## Table of density and volume per atom for crystals of space group P6_3/mmc

The following table contains calculated values: the density and volume per atom of 7 crystals of space group P6_3/mmc, obtained with r2SCAN in VASP. Of the quantities listed, only the mean atomic mass is obtained from the formula rather than from the calculations.

```
crystal,density (g/cm³),mean atomic mass (u),volume per atom (Å³)
Zr2InSi,6.029,81.34,22.4
Nb4SiC3,7.199,54.47,12.6
C,3.518,12.01,5.7
AgC,6.497,59.94,15.3
Ti2Al3C4,3.859,24.97,10.7
La2Hg,8.391,159.47,31.6
Ta3Al3C5,9.297,62.17,11.1
```

On the whole, the crystals with the higher mean atomic mass are also those with the higher density. An exception is Zr2InSi. Its mean atomic mass of 81.34 u exceeds the 54.47 u of Nb4SiC3, but its density, 6.029 g/cm³, is lower than that of Nb4SiC3, 7.199 g/cm³. That Zr2InSi is less dense than Nb4SiC3, even with heavier atoms, follows from the greater room its atoms take up: the volume per atom is 22.4 Å³ for Zr2InSi and 12.6 Å³ for Nb4SiC3. The density is highest for Ta3Al3C5, at 9.297 g/cm³, and lowest for C, at 3.518 g/cm³.